We computed elastic constant C33, elastic constant C44 and elastic constant C13 with PBEsol in the unnamed code for 16 crystals that contain silver, and the table gives the results.

```
crystal       structure  C33 (GPa)  C44 (GPa)  C13 (GPa)
TiAlAgRu          I-4m2      240.8       68.8      129.4
NiCu2Ag          I4/mmm      198.8       83.2      150.9
NiAgSn           I4/mmm      185.2       48.1       95.5
AlAg2            I4/mmm      151.2       64.4      104.3
AgAuSn2           P-3m1      143.7       30.0       54.7
ThAg2            P6/mmm      124.0       35.1       63.9
Mg3ZnAg2       P6_3/mmc      109.2       27.5       44.7
Al2CuAgS4           I-4      107.2       36.5       71.4
LaAg2BiSe2O2       P4mm       91.4       25.2       55.4
AlAgHg2S4         I-42m       76.8       24.4       59.0
CuAgBr2            P3m1       75.0        5.3       39.0
InAgSe2            P3m1       73.9        8.5       36.1
La6InAg           P-6m2       71.8        9.2       27.1
KAgO             I4/mmm       57.0        8.9       15.4
Tl2CuAgTe4          I-4       55.6       19.8       37.3
Na3AgO2            R-3m       43.6        1.8       29.3
```

For the elastic constant C33, the extremes are TiAlAgRu (240.8 GPa) and Na3AgO2 (43.6 GPa). If you compare crystals two at a time, the one with the higher elastic constant C33 mostly also has the higher elastic constant C44. Look at CuAgBr2 and Tl2CuAgTe4 to see that the rule is not strict: CuAgBr2 has a higher elastic constant C33 (75.0 GPa against 55.6 GPa), but a lower elastic constant C44 (5.3 GPa against 19.8 GPa). The same thing happens with AgAuSn2 and Al2CuAgS4. Here AgAuSn2 has the higher elastic constant C33, 143.7 GPa against 107.2 GPa, yet its elastic constant C44 is lower: 30.0 GPa for AgAuSn2 and 36.5 GPa for Al2CuAgS4. The 3 crystals that contain oxygen have a mean elastic constant C33 of 64.0 GPa, and the others one of 124.1 GPa.